# Ionisation energy, electron affinity and band gap of films with (110) faces

We report here the ionisation energy, electron affinity and band gap of 8 films with (110) faces, as calculated at the LDA level in CP2K. Prior to these calculations, all structures were relaxed with HSE06.

```
crystal        crystal structure    film  ionisation energy (eV)  electron affinity (eV)  band gap (eV)
La2SeNF(110)                C2/m  15.1 Å                     4.5                     2.5           1.99
GeSn4Te5(110)                 I4  13.9 Å                     4.8                     3.9           0.88
HC2N3(110)                Cmc2_1   3.9 Å                     6.7                     4.1           2.66
GaAlSb2(110)               I-42d   8.7 Å                     4.9                     4.2           0.70
HgZnTe2(110)               I-42d  11.1 Å                     5.2                     4.2           0.99
MgHgTe2(110)               I-42d  11.4 Å                     5.5                     4.2           1.31
Bi2SeO6(110)                Ccce   8.0 Å                     6.9                     4.4           2.51
SnO2(110)                   Pbcn  11.0 Å                     7.5                     6.5           0.99
```

The ionisation energy and the electron affinity broadly increase together across the table. HC2N3(110) and GaAlSb2(110) depart from this pattern: with 6.7 eV against 4.9 eV, HC2N3(110) has the higher ionisation energy, yet its electron affinity of 4.1 eV is smaller than the 4.2 eV found for GaAlSb2(110). Of the crystals considered, SnO2(110) has the highest ionisation energy, at 7.5 eV, whereas La2SeNF(110), at 4.5 eV, has the lowest.